Calculations with r2SCAN in the unnamed plane-wave code supply the minimum direct gaps of 10 crystals of space group P3m1, and these values make up the table below. The crystal structures used here had previously been relaxed with PBE+D3(BJ). Unlike the other columns, the mean atomic mass is not calculated but obtained from the formula of each crystal.

\begin{tabular}{lrr}
\hline
crystal & minimum direct gap (eV) & mean atomic mass (u) \\
\hline
YAuS2 & 0.2 & 87.50 \\
TiSn2Se3S3 & 0.5 & 68.71 \\
Mo2TeSe2S & 0.9 & 84.92 \\
MoSeS & 0.9 & 68.99 \\
Mo2TeSe3 & 1.2 & 92.74 \\
SnSeS & 1.2 & 76.58 \\
W2TeSe3 & 1.3 & 122.03 \\
W2Se3S & 1.4 & 106.11 \\
Mo2SeS3 & 1.4 & 61.18 \\
SiGeN2 & 1.7 & 32.18 \\
\hline
\end{tabular}

- The largest minimum direct gap in the table belongs to SiGeN2 (1.7 eV), the smallest to YAuS2 (0.2 eV).
- No consistent connection between the minimum direct gap and the mean atomic mass can be discerned in these data.
- Averaged over the 7 crystals that contain sulfur, the minimum direct gap is 0.9 eV. For the remaining crystals the mean is 1.4 eV.